## Crystals of space group P3m1 that contain iridium: maximum atomic spin moment, density of states near the Fermi level and formation energy

The table below lists the maximum atomic spin moment, density of states near the Fermi level and formation energy of 11 crystals of space group P3m1 that contain iridium, calculated with PBEsol in GPAW 26.7.0. We should add that the mean atomic mass does not come from the calculations, since it is fixed by the chemical formula alone.

<table>
<tr><th>crystal</th><th>max. spin moment of an atom (μB)</th><th>mean atomic mass (u)</th><th>DOS within 0.2 eV of the Fermi level (states/eV per atom)</th><th>formation energy (eV/atom)</th></tr>
<tr><td>AlCoCuIr</td><td>1.04</td><td>85.4</td><td>0.93</td><td>−0.065</td></tr>
<tr><td>CoNi2Ir3Si3</td><td>0.62</td><td>93.0</td><td>0.79</td><td>−0.229</td></tr>
<tr><td>CoNiCuIr</td><td>1.80</td><td>93.3</td><td>1.06</td><td>0.094</td></tr>
<tr><td>CoCuRhIr</td><td>1.84</td><td>104.4</td><td>1.00</td><td>0.070</td></tr>
<tr><td>NiCuIr</td><td>0.45</td><td>104.8</td><td>1.16</td><td>0.079</td></tr>
<tr><td>CoCuAgIr</td><td>1.78</td><td>105.6</td><td>0.96</td><td>0.181</td></tr>
<tr><td>NiIr</td><td>0.24</td><td>125.5</td><td>1.52</td><td>0.085</td></tr>
<tr><td>CoIr</td><td>1.62</td><td>125.6</td><td>1.07</td><td>0.079</td></tr>
<tr><td>Ni2CuIr3</td><td>0.70</td><td>126.3</td><td>1.33</td><td>0.120</td></tr>
<tr><td>Ni2AgIr3</td><td>0.74</td><td>133.7</td><td>1.30</td><td>0.198</td></tr>
<tr><td>NiAgIr2</td><td>0.75</td><td>137.8</td><td>1.24</td><td>0.244</td></tr>
</table>

On the whole, crystals with a higher density of states near the Fermi level also tend to have a higher mean atomic mass, although the trend is not without exceptions. NiIr is one case that doesn't fit. Its density of states near the Fermi level of 1.52 states/eV per atom is higher than the 1.24 states/eV per atom of NiAgIr2. Its mean atomic mass of 125.5 u is lower than the 137.8 u of NiAgIr2.

The density of states near the Fermi level is highest for NiIr, where it reaches 1.52 states/eV per atom, and lowest for CoNi2Ir3Si3, where it comes to 0.79 states/eV per atom. The crystals CoNiCuIr and CoIr have nearly the same density of states near the Fermi level, 1.06 states/eV per atom and 1.07 states/eV per atom, yet their mean atomic mass differs clearly, at 93.3 u for CoNiCuIr and 125.6 u for CoIr.